Crystals that contain molybdenum: formation energy and mean nearest-neighbour distance

For 9 crystals that contain molybdenum, formation energy and mean nearest-neighbour distance were computed at the PET-OMat-S level using UPET 0.3.1 and are summarized in the table. Mean atomic mass is determined by the formula and was not computed.

```
crystal,structure,formation energy (eV/atom),mean nearest-neighbour distance (Å),mean atomic mass (u)
WMo7N8,C2/m,-0.4489,2.17,60
AlNi2Cu2IrMo2,Pmmm,0.0330,2.63,82
GaMo4Se8,F-43m,-0.6038,2.46,83
TiMo8,I4/mmm,-0.0837,2.72,91
AgMo7,C2/m,0.2454,2.69,97
Ni2WMo2,C2/m,0.0830,2.60,99
TaWMo,Fmm2,-0.0766,2.74,154
TaW3Mo,Fmm2,-0.0501,2.75,166
PtIrWMo,Pmm2,-0.3140,2.75,167
```

In most cases the mean atomic mass is higher where the mean nearest-neighbour distance is larger. For TiMo8 and Ni2WMo2 the trend does not hold: TiMo8 has the larger mean nearest-neighbour distance (2.72 Å, 2.60 Å for Ni2WMo2), and its mean atomic mass of 91 u is lower than the 99 u of Ni2WMo2. Mean nearest-neighbour distance is almost the same for TiMo8 and TaWMo (2.72 Å, 2.74 Å), whereas their mean atomic mass values are 91 u and 154 u.